The table below lists the formation energy, Poisson's ratio, longitudinal speed of sound and Young's modulus of 13 crystals of space group P4mm, calculated at the PBEsol level with the unnamed plane-wave code.

| crystal | formation energy (eV/atom) | Poisson's ratio | longitudinal speed of sound (km/s) | Young's modulus (GPa) |
|---|---|---|---|---|
| Ga2CoNi | −0.37 | 0.3627 | 5.4 | 154.6 |
| Ti2CuRu | −0.20 | 0.3147 | 5.9 | 188.9 |
| TaAl3Rh2 | −0.67 | 0.3198 | 5.6 | 194.7 |
| TiTaAlRh | −0.45 | 0.2811 | 5.4 | 221.4 |
| Al3NiRhIr | −0.89 | 0.3139 | 5.9 | 233.8 |
| TaAlCoRu | −0.50 | 0.3138 | 5.6 | 251.5 |
| NbAlCoRh | −0.57 | 0.2957 | 6.4 | 268.8 |
| Al3NiRhRu | −0.82 | 0.2612 | 6.8 | 285.2 |
| TiMoCN | −0.81 | 0.2784 | 8.7 | 423.4 |
| ZrTi2TaN4 | −1.68 | 0.2613 | 7.8 | 424.2 |
| HfTi3CN3 | −1.67 | 0.2184 | 8.3 | 464.3 |
| HfTiCN | −1.42 | 0.2001 | 7.4 | 477.2 |
| TiVCN | −1.14 | 0.2266 | 10.0 | 497.7 |

The formation energy is highest for Ti2CuRu (−0.20 eV/atom) and lowest for ZrTi2TaN4 (−1.68 eV/atom). Across the table, the Young's modulus generally runs opposite to the formation energy: where the formation energy is higher, the Young's modulus is usually lower. Not all pairs follow the trend. For TiVCN, the formation energy is higher than for ZrTi2TaN4 (−1.14 eV/atom against −1.68 eV/atom), while the Young's modulus of TiVCN (497.7 GPa) is higher than that of ZrTi2TaN4 (424.2 GPa). Another case of this kind is TaAlCoRu, whose formation energy of −0.50 eV/atom exceeds the −0.67 eV/atom of TaAl3Rh2, yet whose Young's modulus of 251.5 GPa is higher than the corresponding 194.7 GPa.